Calculated net spin moment per atom, degree of spin polarisation near the Fermi level and density of states near the Fermi level for crystals that contain oxygen

For 8 crystals that contain oxygen, net spin moment per atom, degree of spin polarisation near the Fermi level and density of states near the Fermi level were computed at the BLYP level with VASP, as listed below. Structures were relaxed beforehand with PBE. Unlike the other columns, mean atomic mass follows directly from the formula.

```
crystal    structure  net moment per atom (μB)  mean atomic mass (u)  degree of spin polarisation (%)  DOS within 0.2 eV of the Fermi level (states/eV per atom)
NbVO4          I-4m2                      0.31                  34.6                             88.3                                                       0.48
La2ZrCoO6      Fm-3m                      0.10                  52.4                             86.9                                                       0.33
FeSnBi2O6         Cm                      0.40                  68.9                             78.8                                                       0.18
Sr2MnCoO5     P4/mmm                      0.61                  41.0                             73.1                                                       0.66
Lu2ZrCoO6      Fm-3m                      0.07                  59.6                             71.4                                                       0.33
TiNbO4         I-4m2                      0.11                  34.1                             70.5                                                       0.60
NbMoO4         I-4m2                      0.44                  42.1                             35.9                                                       0.37
NiSnBi2O6         Cm                      0.20                  69.1                              1.8                                                       0.04
```

The density of states near the Fermi level is highest for Sr2MnCoO5 at 0.66 states/eV per atom and lowest for NiSnBi2O6 at 0.04 states/eV per atom. Crystals with a higher density of states near the Fermi level mostly have a lower mean atomic mass. Compare Sr2MnCoO5 with NbVO4: density of states near the Fermi level 0.66 states/eV per atom and 0.48 states/eV per atom, mean atomic mass 41.0 u and 34.6 u. Here the higher density of states near the Fermi level comes with the higher mean atomic mass. The 3 crystals that contain niobium have a mean density of states near the Fermi level of 0.48 states/eV per atom, the others one of 0.31 states/eV per atom.